### A comparison of shear modulus and volume per atom among crystals that contain carbon

Here we give the shear modulus and volume per atom for 8 crystals that contain carbon. These are calculated values, obtained with PET-OMAD-S in UPET.

\begin{tabular}{lrrr}
\hline
crystal & structure & shear modulus (GPa) & volume per atom (Å³) \\
\hline
NbMoCN & P3m1 & 198 & 10.4 \\
Y6GaPbBC & P4mm & 56 & 23.4 \\
TiRuMo2CN & Pmm2 & 118 & 11.7 \\
TiNbSiC & R3m & 62 & 13.3 \\
Ti3Mo3C5 & Cm & 132 & 10.8 \\
Ti3Al3C5 & P6\_3/mmc & 147 & 10.5 \\
Si4GeC5 & P3m1 & 166 & 10.7 \\
Ti2Nb2CN3 & P4mm & 160 & 10.1 \\
\hline
\end{tabular}

Of all the crystals in the table, NbMoCN has the highest shear modulus (198 GPa) and Y6GaPbBC has the lowest shear modulus (56 GPa). On the whole, the larger the volume per atom, the lower the shear modulus. Compare NbMoCN and Ti2Nb2CN3. The volume per atom of NbMoCN (10.4 Å³) is larger than that of Ti2Nb2CN3 (10.1 Å³), but the shear modulus of NbMoCN (198 GPa) is higher than that of Ti2Nb2CN3 (160 GPa). Averaged over the 3 crystals that contain nitrogen, the shear modulus is 159 GPa. For the remaining crystals the mean is 113 GPa.